Films that contain tellurium and their surface energy, band gap, ionisation energy and mean nearest-neighbour distance

We worked through 13 films that contain tellurium in VASP, computing the surface energy, band gap, ionisation energy and mean nearest-neighbour distance of each with PBE, and the results went into the table below.

```
crystal            crystal structure    film  surface energy (J/m²)  band gap (eV)  ionisation energy (eV)  mean nearest-neighbour distance (Å)
HgWTeO6(100)                 P-42_1m   8.0 Å                    0.4            2.2                     7.4                                 1.87
ZnCd2Te2S(010)                    Cm   4.4 Å                    0.2            2.1                     5.6                                 2.47
ZnCd2Te3(100)                  I-4m2   4.6 Å                    0.2            1.9                     5.4                                 2.70
ZnCdTe2(11-20)                  P3m1   9.0 Å                    0.1            1.7                     5.4                                 2.68
Zn4CdTeS4(010)                   R3m   8.0 Å                    0.2            1.7                     5.5                                 2.36
Mg5Te3Se2(100)                  C2/m  18.3 Å                    0.3            1.1                     5.1                                 2.75
HgCdTe2(11-20)                   R3m   7.0 Å                    0.2            1.0                     5.1                                 2.82
GeSn2Te2Se(11-20)               P3m1   4.3 Å                    0.2            0.9                     4.7                                 2.79
Y2Te2O(11-20)                  P-6m2   8.0 Å                    0.2            0.9                     4.3                                 2.63
Sc2GeTe4(100)                  I-4m2   5.9 Å                    0.2            0.8                     5.0                                 2.79
Te5Se(100)                        P2   5.8 Å                    0.3            0.6                     5.3                                 2.77
AgSnTeSe(11-20)                  R3m   8.4 Å                    0.3            0.3                     5.0                                 2.69
Pb3Te2Se(10-10)                P-3m1   3.9 Å                    0.4            0.2                     4.1                                 2.93
```

The largest band gap in the table belonged to HgWTeO6(100) (2.2 eV), and the smallest band gap belonged to Pb3Te2Se(10-10) (0.2 eV). On the whole, band gap and ionisation energy moved together here. Where the band gap was larger, the ionisation energy was mostly higher. GeSn2Te2Se(11-20) and Te5Se(100) were among the cases that broke the trend. With 0.9 eV, GeSn2Te2Se(11-20) had a band gap that was larger than the 0.6 eV of Te5Se(100), and still its ionisation energy of 4.7 eV was lower than the 5.3 eV of Te5Se(100). When we split the table, the 4 crystals that contain zinc averaged a band gap of 1.9 eV and the rest one of 0.9 eV.